For 8 crystals of three elements, the volume per atom and minimum direct gap given below were calculated with SCAN+rVV10 using VASP 6.6.1.

| crystal | structure | volume per atom (Å³) | minimum direct gap (eV) |
|---|---|---|---|
| Cd2HgTe3 | Imm2 | 34.196 | 0.313 |
| In3AsP2 | P-4m2 | 26.232 | 0.617 |
| GaInTe3 | Cmc2_1 | 32.087 | 0.763 |
| ScSiSe3 | P-31m | 24.539 | 1.428 |
| Zn3CdSe4 | P-4m2 | 23.807 | 1.467 |
| Al5GaAs6 | P-4m2 | 22.692 | 1.671 |
| Be2TeSe | I-42d | 19.567 | 2.497 |
| LiInO2 | I4_1/amd | 10.720 | 3.213 |

In most cases the volume per atom is smaller where the minimum direct gap is larger. GaInTe3 departs from this: its minimum direct gap is larger than that of In3AsP2 (0.763 eV against 0.617 eV), yet its volume per atom is larger (32.087 Å³ against 26.232 Å³). Averaged over the 3 crystals that contain tellurium, the volume per atom is 28.617 Å³, compared with 21.598 Å³ for the rest.